## Results for point defects in crystals that contain tantalum, change in volume per atom, distance to the site's neighbours and density of states near the Fermi level

Below, the change in volume per atom, distance to the site's neighbours and density of states near the Fermi level of 9 point defects in crystals that contain tantalum are shown. These values were obtained from PBEsol calculations in CP2K.

```json
[
  {"crystal": "TaMoC2", "crystal structure": "P-6m2", "defect": "25% Nb", "change in volume (%)": 0.1, "mean distance to neighbours (Å)": 2.260, "DOS within 0.4 eV of the Fermi level (states/eV per atom)": 0.50},
  {"crystal": "TaNb2N3", "crystal structure": "P2_1/m", "defect": "8.33% F", "change in volume (%)": 1.9, "mean distance to neighbours (Å)": 2.363, "DOS within 0.4 eV of the Fermi level (states/eV per atom)": 0.41},
  {"crystal": "TaW2MoN4", "crystal structure": "Amm2", "defect": "25% C", "change in volume (%)": 0.6, "mean distance to neighbours (Å)": 2.188, "DOS within 0.4 eV of the Fermi level (states/eV per atom)": 0.36},
  {"crystal": "Ta2Nb2CN3", "crystal structure": "Cm", "defect": "25% Bi", "change in volume (%)": 6.7, "mean distance to neighbours (Å)": 2.435, "DOS within 0.4 eV of the Fermi level (states/eV per atom)": 0.34},
  {"crystal": "Ta3CN2", "crystal structure": "Amm2", "defect": "16.7% Bi", "change in volume (%)": 6.0, "mean distance to neighbours (Å)": 2.488, "DOS within 0.4 eV of the Fermi level (states/eV per atom)": 0.33},
  {"crystal": "Ta2W2Si5Ge3", "crystal structure": "Pm", "defect": "20% Al", "change in volume (%)": 1.4, "mean distance to neighbours (Å)": 2.722, "DOS within 0.4 eV of the Fermi level (states/eV per atom)": 0.30},
  {"crystal": "TiTaAl6", "crystal structure": "P4/mmm", "defect": "W-doped, cell of 32 atoms", "change in volume (%)": -0.9, "mean distance to neighbours (Å)": 2.808, "DOS within 0.4 eV of the Fermi level (states/eV per atom)": 0.29},
  {"crystal": "TaSiC2", "crystal structure": "P3m1", "defect": "12.5% V", "change in volume (%)": -1.4, "mean distance to neighbours (Å)": 1.950, "DOS within 0.4 eV of the Fermi level (states/eV per atom)": 0.26},
  {"crystal": "KLaTa2O6", "crystal structure": "Fm-3m", "defect": "8.33% F", "change in volume (%)": 1.9, "mean distance to neighbours (Å)": 2.134, "DOS within 0.4 eV of the Fermi level (states/eV per atom)": 0.26}
]
```

For these crystals, the change in volume per atom cannot be told from the density of states near the Fermi level. No clear relation is found.